Crystals of four elements, minimum direct gaps

Listed below are the minimum direct gaps of 7 crystals of four elements, as calculated with SCAN in GPAW 26.7.0. For the geometry, we used structures that had already been relaxed with HSE06. Unlike the other columns, the mean atomic mass is simply worked out from the formula.

| crystal | mean atomic mass (u) | minimum direct gap (eV) |
|---|---|---|
| Sr2TaAlO6 (Fm-3m) | 47.92 | 4.183 |
| AlGaCu2S4 (I-4) | 44.00 | 1.633 |
| Nb2Co2SiGe (P-4m2) | 67.40 | 1.619 |
| AlGaCu2Te4 (I-4) | 91.77 | 0.901 |
| AlGaCu2Se4 (I-4) | 67.46 | 0.899 |
| Ba4BiPO (I4mm) | 115.04 | 0.772 |
| Ba4BiPSe (I4mm) | 124.03 | 0.591 |

On the whole, a higher mean atomic mass tends to come with a smaller minimum direct gap. An exception: Sr2TaAlO6 has a mean atomic mass of 47.92 u and AlGaCu2S4 one of 44.00 u, so the mean atomic mass of Sr2TaAlO6 is higher. Even so, the minimum direct gap of Sr2TaAlO6 (4.183 eV) is larger than that of AlGaCu2S4 (1.633 eV). Looking at the minimum direct gap column, the values range from 0.591 eV for Ba4BiPSe up to 4.183 eV for Sr2TaAlO6. Stepping down the group in AlGaCu2S4 1.633 eV, AlGaCu2Se4 0.899 eV, AlGaCu2Te4 0.901 eV, the minimum direct gap goes up at some steps and down at others.